# Sheets that contain sulfur: ionisation energy, band gap and electron affinity

Listed below are 12 sheets that contain sulfur with their ionisation energy, band gap and electron affinity, all calculated in GPAW 26.7.0 with PBEsol+D3(BJ). The geometries used here had been relaxed with PBE+D3(BJ).

```json
[
  {"crystal": "Sb2S3", "form": "single layer", "ionisation energy (eV)": 6.00, "band gap (eV)": 1.3, "electron affinity (eV)": 4.7},
  {"crystal": "BiSbS3", "form": "single layer", "ionisation energy (eV)": 5.95, "band gap (eV)": 0.7, "electron affinity (eV)": 5.2},
  {"crystal": "As2S3", "form": "single layer", "ionisation energy (eV)": 5.39, "band gap (eV)": 2.2, "electron affinity (eV)": 3.2},
  {"crystal": "Sb4Se3S3", "form": "2 layers", "ionisation energy (eV)": 5.40, "band gap (eV)": 0.3, "electron affinity (eV)": 5.1},
  {"crystal": "CaBiS2F", "form": "single layer", "ionisation energy (eV)": 4.97, "band gap (eV)": 0.7, "electron affinity (eV)": 4.3},
  {"crystal": "Bi2Sb2Te3S3", "form": "single layer", "ionisation energy (eV)": 5.35, "band gap (eV)": 0.7, "electron affinity (eV)": 4.6},
  {"crystal": "InS", "form": "turned 180°, S over S", "ionisation energy (eV)": 6.10, "band gap (eV)": 1.4, "electron affinity (eV)": 4.7},
  {"crystal": "SnSeS", "form": "single layer", "ionisation energy (eV)": 6.05, "band gap (eV)": 0.9, "electron affinity (eV)": 5.1},
  {"crystal": "GaIn3Se3S", "form": "single layer", "ionisation energy (eV)": 6.05, "band gap (eV)": 1.6, "electron affinity (eV)": 4.5},
  {"crystal": "Ga2SeS", "form": "2 layers", "ionisation energy (eV)": 5.73, "band gap (eV)": 1.7, "electron affinity (eV)": 4.0},
  {"crystal": "ZnPS3", "form": "single layer", "ionisation energy (eV)": 6.02, "band gap (eV)": 2.2, "electron affinity (eV)": 3.8},
  {"crystal": "Bi2Se2S", "form": "parallel, Se over S", "ionisation energy (eV)": 5.46, "band gap (eV)": 0.5, "electron affinity (eV)": 4.9}
]
```

- Where the electron affinity is larger, the band gap is usually smaller.
- InS runs against this: its electron affinity is larger than that of CaBiS2F (4.7 eV against 4.3 eV), yet its band gap is larger (1.4 eV against 0.7 eV).
- The largest electron affinity is found for BiSbS3 and the smallest for As2S3, with 5.2 eV and 3.2 eV.
- Crystals that contain antimony, 4 in number, average 4.9 eV in electron affinity. The remaining ones average 4.3 eV.